### Crystals that contain carbon and their effective electron mass, band gap and effective hole mass

The following table gives effective electron mass, band gap and effective hole mass for 8 crystals that contain carbon. Each value is a calculated one. The method is HSE06+D3(BJ), and the program is the unnamed code. These calculations start from structures relaxed beforehand with r2SCAN+D3(BJ).

```
crystal         structure  electron mass (mₑ)  band gap (eV)  hole mass (mₑ)
CO2                  Pnma               0.746          8.454            3.47
Te2C                 Pnma               0.793          1.213            0.59
H3C4S2NO              P-1               0.985          1.841            0.77
Se2C                 Pnma               1.192          2.770            1.07
SnH20Se2C8Cl4      P2_1/c               1.702          3.698            3.01
H2Se6C7               P-1               2.265          1.651            1.28
H8C16S3        P2_12_12_1               3.663          3.577            4.24
H2C7O6                P-1               4.493          3.136            1.73
```

The effective hole mass is largest for H8C16S3, at 4.24 mₑ. It is smallest for Te2C, at 0.59 mₑ. The effective hole mass tends to follow the band gap. When the band gap is larger, the effective hole mass is mostly larger. An exception is CO2. Its band gap of 8.454 eV is larger than the 3.577 eV of H8C16S3. Its effective hole mass of 3.47 mₑ is smaller than the 4.24 mₑ of H8C16S3.